Band gap, formation energy and density of crystals that contain oxygen

Listed here are 8 crystals that contain oxygen with their band gap, formation energy and density, calculated at the PBEsol level using VASP 6.6.1.

```
crystal              band gap (eV)  formation energy (eV/atom)  density (g/cm³)
Ir3RuO8 (R-3)                 0.00                       −0.90            11.64
MnCuO2 (C2/m)                 0.00                       −1.22             5.52
WGe3Pb3O12 (R3)               3.62                       −1.67             6.20
BaSr2Pb3O9 (P4/mmm)           0.00                       −1.73             7.78
MgZn2O3 (Immm)                1.63                       −1.87             5.84
Mg2Zn3O5 (I-4m2)              1.33                       −1.96             4.54
ScAlCu2O4 (P-6m2)             1.89                       −2.23             4.84
Sr3TiO5 (I4/mcm)              2.98                       −3.04             4.84
```

- Where one crystal has a higher formation energy than another, its density is in most cases higher too.
- Compared with BaSr2Pb3O9, MnCuO2 has a higher formation energy, −1.22 eV/atom against −1.73 eV/atom. Its density, however, is lower: 5.52 g/cm³ for MnCuO2 and 7.78 g/cm³ for BaSr2Pb3O9.
- Ir3RuO8 has the highest density in the table, at 11.64 g/cm³, while Mg2Zn3O5 has the lowest, at 4.54 g/cm³.

With PBEsol, calculated band gaps tend to be smaller than the measured values.